### Films that contain titanium: electron affinity and minimum direct gap

Here you will find 8 films that contain titanium with their electron affinity and minimum direct gap, each value calculated using PBE+U as implemented in SIESTA 5.4.2. The crystal structures were relaxed beforehand with PBEsol, a different method from the one used for the values here.

\begin{tabular}{lrrrr}
\hline
crystal & crystal structure & film & electron affinity (eV) & minimum direct gap (eV) \\
\hline
HfTiO4(001) & C2/m & 14.5 Å & 3.363 & 3.733 \\
TiGeO4(010) & Cmmm & 12.9 Å & 5.919 & 1.703 \\
Ti5Se2O8(001) & – & 12 Å, Se at the surface & 5.264 & 0.747 \\
TiO2(110) & rutile & 6.5 Å & 4.539 & 2.785 \\
Sr2ZrTiO6(100) & I4/m & 5.6 Å & 1.142 & 3.929 \\
Ti5S2O8(001) & – & 12 Å, S at the surface & 5.342 & 1.239 \\
Sr2HfTiO6(100) & I4/m & 5.6 Å & 1.096 & 3.899 \\
ZrTiO4(100) & Pmn2\_1 & 7.8 Å & 2.954 & 4.130 \\
\hline
\end{tabular}

At 5.919 eV, TiGeO4(010) tops the table in electron affinity, while Sr2HfTiO6(100) sits at the bottom with 1.096 eV. Crystals with a larger electron affinity tend to have a smaller minimum direct gap, though the trend has exceptions. There are exceptions, TiGeO4(010) among them. Its electron affinity (5.919 eV) is larger than that of Ti5Se2O8(001) (5.264 eV), while its minimum direct gap (1.703 eV) is larger than that of Ti5Se2O8(001) (0.747 eV).